# Formation energy and volume per atom of crystals of space group P2/m from calculation

Using r2SCAN in GPAW 26.7.0, we calculated the formation energy and volume per atom of 13 crystals of space group P2/m, which the table below summarizes. No calculation enters the mean atomic mass, which is fixed by the chemical formula.

| crystal | formation energy (eV/atom) | mean atomic mass (u) | volume per atom (Å³) |
|---|---|---|---|
| VWCN | −0.5199 | 65 | 9.47 |
| TiTa2NbC4 | −0.8367 | 69 | 10.93 |
| VW3Si8 | −0.3281 | 69 | 13.29 |
| Al3Ni2Ag | −0.3423 | 51 | 13.39 |
| W3MoSi8 | −0.3431 | 73 | 13.47 |
| TaW3Si8 | −0.3132 | 80 | 13.73 |
| NbW3Si8 | −0.3341 | 72 | 13.74 |
| Y6ScInN8 | −1.7280 | 50 | 13.95 |
| TiRe7 | 0.0386 | 169 | 14.81 |
| Ti4Si3Ge | −0.5111 | 44 | 14.86 |
| NbCuBr2F | −0.8665 | 67 | 20.65 |
| GaCdS2Cl | −0.7147 | 56 | 23.10 |
| InCdS2Cl | −0.7738 | 65 | 24.13 |

InCdS2Cl has the largest volume per atom in the table, and VWCN has the smallest volume per atom. Ordering the crystals by volume per atom does not produce a recognizable trend in the formation energy.